For 14 crystals of two elements we calculated the Debye temperature, Poisson's ratio and mean nearest-neighbour distance with PBEsol in VASP. The values are set out in the following table.

```
crystal	structure	elastic Debye temperature (K)	Poisson's ratio	mean nearest-neighbour distance (Å)
AgI	rock salt	155.5	0.36	2.9923
Ag3Pd	P-6m2	264.0	0.35	2.8100
ZnAg	WC type	262.6	0.35	2.7292
Gd2O3	P-3m1	330.4	0.35	2.2990
CdPt	P4/mmm	253.5	0.35	2.8369
Ti2Ag	I4/mmm	342.5	0.33	2.8060
TiPd	P4/mmm	377.3	0.33	2.7525
ZrAg	P4/nmm	310.1	0.31	2.8771
Fe3Mo	Cu3Au type	541.2	0.30	2.5169
Ti3Al	P6_3/mmc	486.2	0.29	2.7933
Na3Sb	I4/mmm	224.1	0.28	3.2195
ZrS	WC type	510.6	0.25	2.6119
IrRu3	Cu3Au type	548.6	0.23	2.6745
BeSe	rock salt	510.6	0.19	2.4374
```

There is a general tendency for the Debye temperature to be lower where the mean nearest-neighbour distance is larger. This does not hold for every pair. IrRu3 has the larger mean nearest-neighbour distance (2.6745 Å against 2.2990 Å for Gd2O3), yet its Debye temperature is higher: 548.6 K against 330.4 K. A similar mean nearest-neighbour distance does not guarantee a similar Debye temperature. Ag3Pd (2.8100 Å) and Ti3Al (2.7933 Å) have Debye temperatures of 264.0 K and 486.2 K respectively.